Band gap and linear thermal expansion coefficient at 300 K for a set of crystals of space group I-42m

The table lists the band gap and linear thermal expansion coefficient at 300 K of 7 crystals of space group I-42m. All values were calculated with PBEsol in VASP 6.6.1.

| crystal | band gap (eV) | linear thermal expansion at 300 K (×10⁻⁶/K) |
|---|---|---|
| Zr3HfO8 | 4.09 | 11 |
| ZnCu2GeS4 | 0.44 | 8 |
| ZnCu2SiSe4 | 0.38 | 8 |
| In4SbAs3 | 0.00 | 5 |
| ZnAg2SnS4 | 0.15 | 4 |
| AlGa2InP4 | 1.44 | 4 |
| GaAl3As4 | 1.35 | 4 |

Here, knowing the band gap says little about the linear thermal expansion coefficient at 300 K.